Phosphorus-doped crystals: calculated maximum gap near the Fermi level, change in volume per atom, substitution energy and distance to the site's neighbours

In this example we computed the maximum gap near the Fermi level, change in volume per atom, substitution energy and distance to the site's neighbours of 15 phosphorus-doped crystals. Every calculation used PBEsol and was run in Quantum ESPRESSO 7.5.

```
crystal      crystal structure                     defect  max. gap near the Fermi level (eV)  change in volume (%)  substitution energy (eV)  mean distance to neighbours (Å)
BaSrTi2O6                 I4mm  P-doped, cell of 40 atoms                                 0.5                  4.20                     7.617                            2.294
Sr2ZrTiO6                 I4/m  P-doped, cell of 40 atoms                                 0.9                  4.19                     7.550                            2.398
GeO2                  P4_2/mnm  P-doped, cell of 24 atoms                                 0.4                  7.93                     6.898                            2.185
BN                    wurtzite  P-doped, cell of 48 atoms                                 4.3                  3.75                     6.645                            1.788
ScZnGaO4                   R3m  P-doped, cell of 28 atoms                                 0.7                  4.50                     6.600                            2.452
MgZn3O4                  Pm-3m  P-doped, cell of 32 atoms                                 0.5                  5.16                     6.479                            2.317
C                     P6_3/mmc  P-doped, cell of 48 atoms                                 2.5                  2.60                     5.920                            1.712
AlN                zinc blende  P-doped, cell of 54 atoms                                 2.1                  2.79                     4.461                            2.175
AlGa5N6                     Cm  P-doped, cell of 36 atoms                                 1.7                  3.68                     2.621                            2.211
Zn2Cd4Se3S3               P3m1  P-doped, cell of 36 atoms                                 0.6                 -0.13                     2.275                            2.469
SiC                   wurtzite  P-doped, cell of 36 atoms                                 2.2                 -0.40                     2.224                            1.828
Si4SnC5                     Cm  P-doped, cell of 30 atoms                                 0.5                  3.40                     1.892                            2.166
Cd3Te2Se                  P3m1  P-doped, cell of 36 atoms                                 0.3                 -0.98                     1.819                            2.507
RuSi                     P2_13  P-doped, cell of 32 atoms                                 0.2                  0.14                     0.515                            2.707
Si3Ge7                    Imm2  P-doped, cell of 30 atoms                                 0.3                  0.00                     0.495                            2.392
```

When we sorted the crystals by change in volume per atom, the substitution energy mostly rose along with it: where the change in volume per atom was larger, the substitution energy was usually higher too. The trend breaks for P-doped MgZn3O4 and P-doped Sr2ZrTiO6. Although the change in volume per atom of P-doped MgZn3O4 is larger (5.16 %, compared with 4.19 % for P-doped Sr2ZrTiO6), the substitution energy of P-doped MgZn3O4 is lower (6.479 eV, compared with 7.550 eV). We found a further exception when we compared P-doped RuSi with P-doped SiC. The change in volume per atom of P-doped RuSi was larger, at 0.14 % against -0.40 %, while its substitution energy was lower, at 0.515 eV against 2.224 eV. Each defect was neutral, and each defect energy was taken relative to the pure elements with which atoms were exchanged.